With SevenNet-0 in SevenNet 0.13.0, the bulk modulus, formation energy and transverse speed of sound were calculated for 13 crystals that contain zinc. The table collects the results.

| crystal | bulk modulus (GPa) | formation energy (eV/atom) | transverse speed of sound (km/s) |
|---|---|---|---|
| ZnSiO3 (R3c) | 214.68 | −2.0282 | 4.678 |
| ZnSnO3 (R3c) | 169.22 | −1.5602 | 3.148 |
| Mg4ZnO5 (R-3m) | 141.91 | −2.4524 | 4.421 |
| ZnCuO2 (P-4m2) | 135.60 | −0.9209 | 2.019 |
| Mg2Zn2CdO5 (Imm2) | 114.71 | −1.8439 | 2.809 |
| Zn4Cd3O7 (Imm2) | 114.22 | −1.2639 | 2.211 |
| MnZn3 (Cu3Au type) | 72.29 | −0.0010 | 1.579 |
| Zn3AlAg3Sn (Pm) | 65.81 | −0.0123 | 1.203 |
| Zn4Se3S (P-43m) | 61.10 | −0.7374 | 2.215 |
| MgZn2CdS4 (Cm) | 59.72 | −0.9004 | 2.489 |
| ZnGeAs2 (P-4m2) | 58.30 | −0.1657 | 1.888 |
| ZnCd3Se4 (P-43m) | 46.26 | −0.6472 | 1.600 |
| ZnCd2TeSe2 (Imm2) | 42.96 | −0.5851 | 1.570 |

The highest formation energy in the table belongs to MnZn3, at −0.0010 eV/atom, and the lowest to Mg4ZnO5, at −2.4524 eV/atom. Across the table, a lower transverse speed of sound is mostly found in crystals whose formation energy is higher. One exception is Zn4Se3S: its formation energy is higher than that of ZnCuO2 (−0.7374 eV/atom against −0.9209 eV/atom), yet its transverse speed of sound is higher, at 2.215 km/s against 2.019 km/s. With a formation energy of −0.9004 eV/atom against −1.2639 eV/atom for Zn4Cd3O7, MgZn2CdS4 has the higher formation energy of the two. Here too the tendency fails, since the transverse speed of sound of MgZn2CdS4 (2.489 km/s) is higher than that of Zn4Cd3O7 (2.211 km/s).